# Calculated values of minimum optical phonon frequency and elastic constant C13 for crystals of four elements

The following table gives the minimum optical phonon frequency and elastic constant C13 for 18 crystals of four elements. These values come from PET-MAD-S 1.6 calculations carried out in UPET.

```
crystal,structure,min. optical phonon at Γ (cm⁻¹),C13 (GPa)
Na2VNO6,R32,-228.0,14
Mg4TeSeS2,P3m1,26.8,34
ZrSi8SnC10,R3m,27.0,65
Zn5Te2Se2S,R3m,34.1,33
Zn5TeSe2S2,R3m,36.9,35
NaCaLaBr6,P312,40.4,18
InCuAg2Au,R3m,43.3,80
AlGa4As4N,R3m,46.2,37
HfSi2Ge2C,P3m1,56.2,66
BaPd2TeC,P4mm,63.4,55
AgAuPd2Sn,P3m1,65.7,74
NaBiSeS,R3m,72.8,23
Zr4HfCN4,R3m,86.7,130
Ti2Al12WMo,I4/mmm,91.0,38
ZrTaNb2N4,P3m1,105.5,90
V3InCu3Pd,P4mm,106.0,123
Ti4VC2N3,R3m,120.9,167
ScAl2GaN4,P-42m,219.5,147
```

The elastic constant C13 spans from 14 GPa for Na2VNO6 to 167 GPa for Ti4VC2N3. A higher elastic constant C13 is, in most cases, accompanied by a higher minimum optical phonon frequency. ZrSi8SnC10 departs from this trend. Its elastic constant C13 is higher than that of NaBiSeS (65 GPa against 23 GPa), yet its minimum optical phonon frequency is lower (27.0 cm⁻¹ against 72.8 cm⁻¹). A further exception involves InCuAg2Au and Ti2Al12WMo: InCuAg2Au has the higher elastic constant C13 (80 GPa against 38 GPa for Ti2Al12WMo), while its minimum optical phonon frequency (43.3 cm⁻¹) is lower than that of Ti2Al12WMo (91.0 cm⁻¹). Crystals that contain sodium, 3 in number, have a mean elastic constant C13 of 18 GPa, whereas the others have one of 78 GPa. Negative entries in the table denote imaginary phonon frequencies, which indicate that the structure is not stable in this form.